# Table of density, volume per atom and band gap for crystals of space group P2/m

PBE calculations in VASP 6.6.1 give the density, volume per atom and band gap shown below for 7 crystals of space group P2/m. Mean atomic masses come directly from the formulas, not from the calculations.

| crystal | density (g/cm³) | mean atomic mass (u) | volume per atom (Å³) | band gap (eV) |
|---|---|---|---|---|
| Cs5RbCl6 | 3.66 | 80.23 | 36.4 | 4.95 |
| Cs5RbBr6 | 4.10 | 102.45 | 41.5 | 4.17 |
| Cs5RbI6 | 4.18 | 125.95 | 50.0 | 3.60 |
| Li6LaYAs4 | 4.27 | 47.43 | 18.4 | 0.31 |
| GaInCu2O4 | 6.08 | 46.95 | 12.8 | 0.40 |
| In3Ni4Ag3 | 8.64 | 90.28 | 17.4 | 0.00 |
| NbW3 | 16.18 | 161.11 | 16.5 | 0.00 |

In the series Cs5RbCl6 4.95 eV, Cs5RbBr6 4.17 eV, Cs5RbI6 3.60 eV, the band gap decreases with each step down the group. Where the band gap is larger, the density is usually lower.

An exception: GaInCu2O4 has the larger band gap (0.40 eV against 0.31 eV for Li6LaYAs4) but a higher density (6.08 g/cm³ against 4.27 g/cm³). Crystals that contain rubidium (3 in all) average 4.24 eV in band gap, against 0.18 eV for the remaining ones.